For each of 6 sheets that contain bromine the table gives mean nearest-neighbour distance, energy above the bulk, minimum direct gap and electron affinity from r2SCAN+rVV10 calculations run in the unnamed code.

| crystal | form | mean nearest-neighbour distance (Å) | energy above the bulk (J/m²) | minimum direct gap (eV) | electron affinity (eV) |
|---|---|---|---|---|---|
| AlBr3 | 3 layers | 2.500 | 0.2 | 4.40 | 2.94 |
| LiBiBr2Cl2 | single layer | 2.670 | 0.2 | 3.68 | 3.50 |
| PbBr2 | single layer | 3.042 | 0.2 | 3.60 | 4.06 |
| HfBrN | 3 layers | 2.326 | 0.2 | 2.52 | 3.87 |
| GeSnI2Br2 | single layer | 2.927 | 0.2 | 2.33 | 4.09 |
| MoTe4Br | single layer | 2.758 | 0.3 | 1.33 | 4.06 |

The largest mean nearest-neighbour distance belongs to PbBr2, at 3.042 Å, and the smallest mean nearest-neighbour distance to HfBrN, at 2.326 Å. A larger mean nearest-neighbour distance generally goes with a larger electron affinity here, though not in every case. An exception: AlBr3 has a larger mean nearest-neighbour distance than HfBrN (2.500 Å against 2.326 Å), yet its electron affinity is smaller (2.94 eV against 3.87 eV).